# Longitudinal speed of sound and volume per atom of crystals that contain titanium

Calculations with SevenNet-l3i5 in SevenNet were carried out for 14 crystals that contain titanium, and the resulting longitudinal speed of sound and volume per atom are tabulated below.

```
crystal                    longitudinal speed of sound (km/s)  volume per atom (Å³)
Ti2NiPd3Ge3 (Amm2)                                       4.86                  15.4
Hf3TiN4 (Pm-3m)                                          6.10                  11.2
ZrTiSn2O6 (R3m)                                          5.15                  14.2
TiF2 (fluorite)                                          6.69                  11.6
BaTiO3 (R3m)                                             5.01                  13.6
Ti2AlCu (Pmmm)                                           5.78                  15.1
Hf3Ti3Si2C4 (P3m1)                                       6.23                  13.4
Ti2GeO6 (C2)                                             3.74                  18.4
TiTaW2Si4 (Pmm2)                                         4.85                  15.0
TiNiSi4 (R-3m)                                           6.32                  15.0
PbTiO3 (cubic perovskite)                                5.95                  12.5
Ca2Ti2O5 (P4/mmm)                                        7.44                  12.3
BaSrZrTiO6 (F-43m)                                       6.93                  13.8
TiSnS4 (Pc)                                              4.46                  19.8
```

- The volume per atom ranges from 11.2 Å³ for Hf3TiN4 to 19.8 Å³ for TiSnS4.
- The longitudinal speed of sound mostly decreases as the volume per atom increases.
- BaSrZrTiO6 does not follow this tendency. Compared with Hf3TiN4, it has the larger volume per atom (13.8 Å³ against 11.2 Å³), but the higher longitudinal speed of sound (6.93 km/s against 6.10 km/s).
- For PbTiO3 and Ca2Ti2O5, the volume per atom is almost the same (12.5 Å³, 12.3 Å³), whereas the longitudinal speed of sound is clearly different (5.95 km/s, 7.44 km/s).